The table lists the Debye temperature and Poisson's ratio of 7 crystals of the CsCl type that contain lithium, calculated with PBEsol in VASP.

```
crystal  elastic Debye temperature (K)  Poisson's ratio
BaLi                            149.49             0.22
LiTl                            178.16             0.26
SrLi                            187.31             0.25
LiAg                            193.55             0.36
LiGd                            197.58             0.25
LiSc                            378.26             0.27
LiMg                            443.78             0.23
```

Among these crystals, the Poisson's ratio is highest for LiAg and lowest for BaLi, at 0.36 and 0.22 respectively. The Poisson's ratio does not follow the Debye temperature in any clear way for these crystals.